The table holds calculated mean nearest-neighbour distance, density and density of states near the Fermi level. It covers 15 crystals of space group I4/mmm. The calculations used LDA in VASP 6.6.1.

| crystal | mean nearest-neighbour distance (Å) | density (g/cm³) | DOS within 0.2 eV of the Fermi level (states/eV per atom) |
|---|---|---|---|
| Au3Pd | 2.82 | 18.1 | 0.32 |
| ThPt2Si2 | 2.57 | 12.9 | 0.50 |
| AlCu5Hg2 | 2.53 | 11.4 | 0.25 |
| NiPdSn | 2.62 | 10.2 | 0.67 |
| AlCuPd2 | 2.59 | 9.6 | 0.23 |
| Mo4N3 | 2.10 | 9.5 | 0.87 |
| SmGa2Pd2 | 2.61 | 9.4 | 2.42 |
| NbAs2 | 2.74 | 8.3 | 0.46 |
| CaRu2Ge2 | 2.57 | 7.4 | 0.49 |
| Cd2SnTeSe2 | 2.78 | 7.1 | 0.24 |
| ZrCo2Si2 | 2.33 | 6.8 | 0.51 |
| CaCd2 | 3.03 | 6.3 | 0.42 |
| NaZn2In2 | 2.79 | 6.1 | 0.33 |
| ScZr2C3 | 2.31 | 5.9 | 0.32 |
| Al5Ni2 | 2.55 | 4.5 | 0.32 |

- The mean nearest-neighbour distance ranges from 2.10 Å for Mo4N3 to 3.03 Å for CaCd2.
- Sorting by mean nearest-neighbour distance gives no clear order in the density of states near the Fermi level.
- Same mean nearest-neighbour distance, nearly: 2.59 Å for AlCuPd2, 2.61 Å for SmGa2Pd2. The density of states near the Fermi level, however, is 0.23 states/eV per atom and 2.42 states/eV per atom.